# Crystals that contain nitrogen compared by formation energy, density and mean nearest-neighbour distance

We calculated the formation energy, density and mean nearest-neighbour distance of 16 crystals that contain nitrogen with PBE, running the calculations in VASP 6.6.1. The table gathers the results. The mean atomic mass is listed for convenience. It is taken from the formula, not from the calculations.

| crystal | mean atomic mass (u) | formation energy (eV/atom) | density (g/cm³) | mean nearest-neighbour distance (Å) |
|---|---|---|---|---|
| Lu3ZrN4 (Pm-3m) | 84 | -1.7894 | 10.7 | 2.3554 |
| YScIn2N4 (C2) | 52 | -0.7183 | 6.6 | 2.3180 |
| Zr2Hf2N3 (R3m) | 83 | -1.5087 | 10.1 | 2.2613 |
| Zr5TiN6 (C2/m) | 49 | -1.7319 | 6.9 | 2.2481 |
| Y2AlGaIn2N6 (Pm) | 49 | -0.5522 | 6.6 | 2.2303 |
| W4SN (I-4m2) | 130 | 0.4604 | 15.4 | 2.2289 |
| TaNb3N4 (Cmmm) | 64 | -0.9695 | 9.9 | 2.1979 |
| Hf4V2C3N3 (Pm) | 74 | -1.1484 | 11.1 | 2.1719 |
| Ga5SbAsPN2 (Cm) | 60 | -0.1283 | 5.4 | 2.1587 |
| AlGaSbN (Pmc2_1) | 58 | -0.1925 | 5.1 | 2.1522 |
| Y4AlGa3N8 (Pm) | 44 | -0.9615 | 4.8 | 2.0286 |
| Sc3Al2InN6 (P3m1) | 32 | -1.1949 | 4.0 | 2.0081 |
| AlGa3In2N6 (Pm) | 46 | -0.3504 | 5.9 | 1.9779 |
| AlGaInN3 (Pmm2) | 42 | -0.5526 | 5.6 | 1.9638 |
| TiS6N2 (Fdd2) | 30 | 0.0430 | 1.6 | 1.7683 |
| AlB4PN4 (R3m) | 16 | -0.6410 | 3.3 | 1.6341 |

In this table, mean nearest-neighbour distance and mean atomic mass tend to move in the same direction, with a larger mean nearest-neighbour distance in most cases pairing with a higher mean atomic mass. The trend breaks for YScIn2N4 and W4SN: YScIn2N4 has a larger mean nearest-neighbour distance (2.3180 Å, against 2.2289 Å for W4SN), but the mean atomic mass of YScIn2N4 is lower, at 52 u against 130 u.

We can also point to Zr5TiN6 and Hf4V2C3N3 as an exception. The values of mean nearest-neighbour distance are 2.2481 Å and 2.1719 Å, so Zr5TiN6 has the larger mean nearest-neighbour distance. Its mean atomic mass, though, is lower than that of Hf4V2C3N3, with 49 u against 74 u. Of all the crystals listed, Lu3ZrN4 has the largest mean nearest-neighbour distance and AlB4PN4 the smallest mean nearest-neighbour distance, with 2.3554 Å and 1.6341 Å. For Y2AlGaIn2N6, the mean nearest-neighbour distance is 2.2303 Å and the mean atomic mass is 49 u. For W4SN, the mean nearest-neighbour distance is 2.2289 Å, close to that of Y2AlGaIn2N6, but the mean atomic mass is 130 u.